# Computed elastic constant C12, mean nearest-neighbour distance and density of crystals that contain lithium

The table that follows gives calculated values of elastic constant C12, mean nearest-neighbour distance and density for 13 crystals that contain lithium. All calculations were run in VASP with LDA.

```
crystal	C12 (GPa)	mean nearest-neighbour distance (Å)	density (g/cm³)
LiI (rock salt)	14	2.91	4.53
Li3Sb (Fm-3m)	29	2.78	3.59
LiCl (rock salt)	23	2.49	2.29
Li2TaSbO6 (R3)	54	1.95	6.75
Li2MgIn (Heusler)	30	2.83	3.65
BaLiTeF (P4/nmm)	21	2.67	5.28
LiAlGe (half-Heusler)	32	2.56	3.41
LiH (rock salt)	11	1.96	0.88
LiAg7 (Fm-3m)	105	2.81	10.03
LiHf2BiO6 (Fm-3m)	85	2.18	8.48
LiIn2Ir (Heusler)	116	2.77	10.88
LiZnN (half-Heusler)	53	2.08	5.20
LiAuSn2 (P-3m1)	52	2.70	8.69
```

Of the crystals listed, LiIn2Ir has the highest elastic constant C12, at 116 GPa, and LiH the lowest, at 11 GPa. Crystals with a higher density tend to have a higher elastic constant C12 as well. A comparison of BaLiTeF with LiAlGe runs the other way. With 5.28 g/cm³ against 3.41 g/cm³, the density of BaLiTeF is higher, while its elastic constant C12, 21 GPa against 32 GPa, is lower. Slightly too small volumes, and therefore slightly too high densities, are usual for LDA.